Listed below are 9 crystals with the half-Heusler structure, each with its density, lattice parameter a and shear modulus as calculated with r2SCAN in the unnamed plane-wave code.

| crystal | density (g/cm³) | a (Å) | shear modulus (GPa) |
|---|---|---|---|
| YPtBi | 10.9 | 6.7033 | 45.78 |
| YPdBi | 9.0 | 6.6869 | 41.71 |
| YNiBi | 8.8 | 6.4494 | 54.64 |
| MnPdSb | 7.9 | 6.2063 | 29.74 |
| InCuAg | 8.3 | 6.1172 | 13.64 |
| TiAlCu | 4.8 | 5.7790 | 62.59 |
| NbNiSi | 6.6 | 5.6410 | 78.74 |
| TaNiSi | 10.0 | 5.6295 | 81.84 |
| TiNiGe | 6.7 | 5.6187 | 94.22 |

At the top of the range in shear modulus stands TiNiGe with 94.22 GPa, while InCuAg, with 13.64 GPa, sits at the bottom. In general, a larger lattice parameter a goes with a lower shear modulus, though not in every case. Against this tendency, YPtBi has a larger lattice parameter a than InCuAg (6.7033 Å against 6.1172 Å) but a higher shear modulus (45.78 GPa against 13.64 GPa). Going down the group in the series YNiBi 54.64 GPa, YPdBi 41.71 GPa, YPtBi 45.78 GPa, the shear modulus rises at some steps and falls at others.